**Crystals of space group P4/mmm that contain oxygen and their density, transverse speed of sound and shear modulus**

The table below lists the density, transverse speed of sound and shear modulus of 12 crystals of space group P4/mmm that contain oxygen, calculated with PBEsol in VASP 6.6.1. The mean atomic mass is not a result of the calculations but follows directly from the formula.

| crystal | mean atomic mass (u) | density (g/cm³) | transverse speed of sound (km/s) | shear modulus (GPa) |
|---|---|---|---|---|
| WS2O | 66.0 | 5.32 | 3.4 | 62 |
| SrHf2SnO6 | 65.9 | 7.97 | 3.4 | 94 |
| Sr2HfPbO6 | 65.7 | 7.59 | 3.3 | 81 |
| Sr2HfTaO6 | 63.1 | 7.83 | 3.4 | 89 |
| Sr2NbSnO6 | 48.3 | 5.99 | 3.7 | 82 |
| NaLaZr2O6 | 44.0 | 5.32 | 3.8 | 78 |
| Ca2SeO | 43.8 | 3.59 | 3.6 | 46 |
| NaTi2BiO6 | 42.4 | 6.11 | 3.8 | 89 |
| SrHfAl2O6 | 41.6 | 6.97 | 4.5 | 141 |
| Sr2SiGeO6 | 37.2 | 5.94 | 4.9 | 142 |
| SrZrAl2O6 | 32.9 | 5.47 | 5.1 | 143 |
| SrTiAl2O6 | 28.5 | 4.83 | 5.2 | 128 |

- For transverse speed of sound, the extremes are SrTiAl2O6 with 5.2 km/s and Sr2HfPbO6 with 3.3 km/s.
- There is a tendency for the mean atomic mass to be lower where the transverse speed of sound is higher.
- For WS2O and Sr2HfPbO6, the tendency is reversed. Although WS2O has the higher transverse speed of sound (3.4 km/s against 3.3 km/s), its mean atomic mass of 66.0 u is higher than that of Sr2HfPbO6, 65.7 u.
- A mean transverse speed of sound of 4.9 km/s holds for the 3 crystals that contain aluminium, against 3.7 km/s for all others.